### Calculated mean nearest-neighbour distance and density of crystals of space group Cm

Calculations with PET-MAD-S 1.6 in UPET were carried out for 10 crystals of space group Cm, and the resulting mean nearest-neighbour distance and density are tabulated below. The mean atomic mass is included for reference. It is fixed by the formula and does not come from the calculations.

```
crystal        mean nearest-neighbour distance (Å)  density (g/cm³)  mean atomic mass (u)
GaB4P5                                        2.00             3.40                    27
NbW2CN2                                       2.17            13.18                    83
GaIn5As6                                      2.56             5.52                    91
InAlN2                                        1.96             5.52                    42
ZrHfTi2O8                                     1.91             5.13                    41
In4Te3O3                                      2.35             6.38                    89
Al7GaSb4As4                                   2.52             4.16                    65
Cd4Hg3Te6Se                                   2.79             6.54                   135
Mg4ZnCd3Se3S5                                 2.46             3.80                    56
Si4Ge3Pb3                                     2.53             5.84                    95
```

The largest mean nearest-neighbour distance in the table is found for Cd4Hg3Te6Se, at 2.79 Å, and the smallest mean nearest-neighbour distance for ZrHfTi2O8, at 1.91 Å. Crystals with a larger mean nearest-neighbour distance are generally found to have a higher mean atomic mass as well, although the trend is not followed in every case. Exceptions do occur. For Al7GaSb4As4, a mean nearest-neighbour distance of 2.52 Å is found together with a mean atomic mass of 65 u, and for In4Te3O3, a mean nearest-neighbour distance of 2.35 Å together with a mean atomic mass of 89 u. Thus Al7GaSb4As4 has the larger mean nearest-neighbour distance, but its mean atomic mass is lower.